Here we have 11 crystals of space group P-3m1 that contain tellurium. Their lattice parameters a were computed with LDA, using SIESTA. The mean atomic mass column is not a result of the calculations but follows from the formula.

```
crystal     mean atomic mass (u)  a (Å)
Ge3Te2Se                    92.0  4.116
Ga4GeTe7                   103.7  4.074
GeSn2Te2Se                 107.4  4.271
In2Ge2Te5                  112.5  4.207
Sn2TeSe3                   100.3  3.914
MoTeSe                     100.8  3.388
WTeS                       114.5  3.314
Pb3Te2Se                   159.3  4.460
WTeSe                      130.1  3.382
Sn3Te2Se                   115.1  4.368
HfTeSe                     128.4  3.768
```

In this table, the mean atomic mass and the lattice parameter a show no clear relation to each other.